Below are mean nearest-neighbour distance and surface energy of 11 films that contain selenium, calculated with SevenNet-l3i5 using SevenNet 0.13.0.

```
crystal         crystal structure    film  mean nearest-neighbour distance (Å)  surface energy (J/m²)
CrAgSe2(11-20)                R3m   3.8 Å                                2.477                   0.34
Pd2TeSe(11-20)              P-6m2   6.1 Å                                2.597                   0.33
SrSe(110)               rock salt  11.0 Å                                3.064                   0.71
Pd2TeSe3(100)                P2_1  18.2 Å                                2.475                   0.23
MgZnSe2(11-20)               P3m1   4.1 Å                                2.444                   0.31
Cu2GeSe3(100)                Imm2   4.0 Å                                2.359                   0.23
CuSbSe2(010)                 Pnma  10.1 Å                                2.443                   0.18
NaCrSe2(11-20)               R-3m   5.6 Å                                2.574                   0.59
InCuSe2(110)                I-42d   4.2 Å                                2.441                   0.25
Zn4Te2SeS(010)                 Cm   6.3 Å                                2.423                   0.28
CuSe2(100)                   Pnnm   5.0 Å                                2.387                   0.20
```

At 0.71 J/m², the surface energy of SrSe(110) is the highest here. The surface energy of CuSbSe2(010), 0.18 J/m², is the lowest. Crystals with a larger mean nearest-neighbour distance mostly have a higher surface energy too. Pd2TeSe3(100) breaks the pattern relative to Zn4Te2SeS(010), with a larger mean nearest-neighbour distance (2.475 Å vs 2.423 Å) but a lower surface energy (0.23 J/m² vs 0.28 J/m²). Another exception is CuSbSe2(010) against Cu2GeSe3(100). The mean nearest-neighbour distance of CuSbSe2(010) is larger, 2.443 Å against 2.359 Å, but its surface energy of 0.18 J/m² is lower than the 0.23 J/m² of Cu2GeSe3(100). The surface energy averages 0.21 J/m² over the 4 crystals that contain copper and 0.40 J/m² over the rest. With almost equal mean nearest-neighbour distance (2.597 Å and 2.574 Å), Pd2TeSe(11-20) and NaCrSe2(11-20) still differ clearly in surface energy (0.33 J/m² and 0.59 J/m²).